This step of the workflow collects the shear modulus, elastic constant C44 and bulk modulus of 8 crystals of three elements, each calculated with RPBE using VASP.

| crystal | structure | shear modulus (GPa) | C44 (GPa) | bulk modulus (GPa) |
|---|---|---|---|---|
| Zn2TeSe | P3m1 | 22.5 | 19.08 | 43 |
| Nb4C3N | Pm-3m | 179.6 | 146.44 | 289 |
| NaLaO2 | I4_1/amd | 33.7 | 36.82 | 78 |
| Ga3BAs4 | P-43m | 48.1 | 58.30 | 67 |
| Ti4C3N | Pm-3m | 186.0 | 182.38 | 248 |
| Sc2TeO2 | I4/mmm | 37.4 | 14.97 | 83 |
| Ga3AlAs4 | P-43m | 39.3 | 49.13 | 58 |
| Al3As2P | I-4m2 | 42.0 | 53.36 | 69 |

Of the crystals in the table, Ti4C3N has the highest elastic constant C44, at 182.38 GPa, and Sc2TeO2 has the lowest, at 14.97 GPa. In this table, a higher elastic constant C44 mostly goes along with a higher shear modulus. Sc2TeO2 and Zn2TeSe are one counterexample. The elastic constant C44 of Zn2TeSe (19.08 GPa) is higher than that of Sc2TeO2 (14.97 GPa), but the shear modulus of Zn2TeSe (22.5 GPa) is lower than that of Sc2TeO2 (37.4 GPa).